Listed below are 13 crystals of space group P4/mmm with their density, elastic constant C12 and elastic constant C33. All values were calculated with MACE-MPA-0, using MACE.

```
crystal    density (g/cm³)  C12 (GPa)  C33 (GPa)
KTlI2                 5.13        6.1      28.85
Na3SeS2               2.91       58.5      88.30
Ti4CuPd               5.41       59.1      94.87
Al2CuAg               6.22       82.5     108.70
YPbPS                 6.01       69.8     146.04
BaAl2PbO6             6.94      127.4     192.38
CaMgNb2P4             4.25       28.4     248.72
LaAl2FeO6             5.42      145.8     281.07
Sc2AlGaN4             4.78       71.7     286.95
Co4NiRu5             10.58      301.1     309.50
V6Zn2SeC              5.90       12.5     328.31
LiTiCo6C2             6.87      105.5     335.21
LiYHf2O6              6.78       70.3     344.60
```

The density ranges from 2.91 g/cm³ for Na3SeS2 to 10.58 g/cm³ for Co4NiRu5. A higher density tends to go with a higher elastic constant C12, though not in every case. V6Zn2SeC and Sc2AlGaN4 are an exception. The density of V6Zn2SeC, 5.90 g/cm³, exceeds that of Sc2AlGaN4, 4.78 g/cm³, yet the elastic constant C12 of V6Zn2SeC is lower: 12.5 GPa against 71.7 GPa.